This table contains calculated values of density of states near the Fermi level and Fermi velocity for 7 crystals of the CsCl type. The calculations used BLYP and were carried out in SIESTA. Atomic positions and cell parameters were taken from a preceding PBEsol relaxation. Mean atomic masses are obtained from the formulas, not from the calculations.

```
crystal  mean atomic mass (u)  DOS within 0.2 eV of the Fermi level (states/eV per atom)  mean Fermi velocity (×10⁵ m/s)
MnAl                     41.0                                                       1.00                           2.721
AlCo                     43.0                                                       0.40                           2.974
MnIr                    123.6                                                       0.86                           3.389
AuIr                    194.6                                                       1.60                           3.567
AlNi                     42.8                                                       0.40                           7.305
AlCu                     45.3                                                       0.31                           9.073
InPd                    110.6                                                       0.37                           9.939
```

Crystals with a higher Fermi velocity mostly have a lower density of states near the Fermi level. The tendency does not hold for AuIr compared with AlCo. Although the Fermi velocity of AuIr is higher (3.567 ×10⁵ m/s against 2.974 ×10⁵ m/s), its density of states near the Fermi level, 1.60 states/eV per atom, is higher than the 0.40 states/eV per atom of AlCo. Of all entries, InPd has the highest Fermi velocity, 9.939 ×10⁵ m/s, and MnAl the lowest, 2.721 ×10⁵ m/s.